Crystals that contain sulfur: effective electron mass, density and formation energy

The table listed the effective electron mass, density and formation energy of 10 crystals that contain sulfur, calculated with LDA in SIESTA 5.4.2.

| crystal | structure | electron mass (mₑ) | density (g/cm³) | formation energy (eV/atom) |
|---|---|---|---|---|
| CaMg2CdS4 | Cm | 0.24 | 2.80 | −1.45 |
| Mg3TeSeS | Imm2 | 0.20 | 3.22 | −1.18 |
| Mg2ZnCdS4 | Pm | 0.20 | 3.35 | −1.13 |
| Al3GaIn4Se5S3 | Pm | 0.43 | 4.56 | −0.66 |
| Ga4In4Se5S3 | Pm | 0.10 | 5.11 | −0.58 |
| HfSn2S6 | P-3m1 | 0.48 | 5.23 | −0.95 |
| In2SeS | R3m | 0.08 | 5.30 | −0.59 |
| Cd4TeS3 | Cm | 0.09 | 5.31 | −0.56 |
| ZnCd2HgS4 | Pc | 0.09 | 5.63 | −0.65 |
| TaAu3S4 | P-43m | 0.25 | 7.56 | −0.34 |

The density ranged from 2.80 g/cm³ for CaMg2CdS4 to 7.56 g/cm³ for TaAu3S4. Crystals with a higher formation energy tended to have a higher density as well. Compared with ZnCd2HgS4, Ga4In4Se5S3 had a higher formation energy, −0.58 eV/atom against −0.65 eV/atom, but a lower density, 5.11 g/cm³ against 5.63 g/cm³, contrary to the tendency. Some of these crystals exist only on paper, and calculations of this kind did not show whether all of them can be made.